Calculated minimum optical phonon frequency and density for crystals that contain tin

This table holds the calculated minimum optical phonon frequency and density of 11 crystals that contain tin. The calculations were done in UPET 0.3.1 at the PET-OMat-S+D3(BJ) level.

| crystal | min. optical phonon at Γ (cm⁻¹) | density (g/cm³) |
|---|---|---|
| GeSn2Se6 (C2/m) | 50.7 | 6.0 |
| PtSn2SeS5 (P3m1) | 26.9 | 5.9 |
| Sn3N4 (P6_3/m) | -205.1 | 5.8 |
| SnPbI4 (P2/m) | 28.5 | 5.6 |
| SnSeS (P3m1) | 141.1 | 5.3 |
| Cd4SnS6 (Cc) | 30.7 | 4.7 |
| Ge2Sn2SeS7 (P3m1) | 16.7 | 4.4 |
| ZrSn3S8 (P2/m) | 47.8 | 4.3 |
| GeSnS4 (P2/m) | 83.8 | 4.1 |
| Rb2SrSnIBr5 (Pmmm) | -53.6 | 3.6 |
| Rb2SnPbCl6 (P4/mmm) | -34.2 | 3.4 |

Knowing the minimum optical phonon frequency of a crystal here does not tell you much about its density. Splitting the table helps here: the 6 crystals that contain sulfur have an average minimum optical phonon frequency of 57.8 cm⁻¹, the other crystals one of -42.7 cm⁻¹.

Some of the phonon frequencies in the table may be negative. These are imaginary frequencies written with a minus sign, and they show that the structure is not stable as given.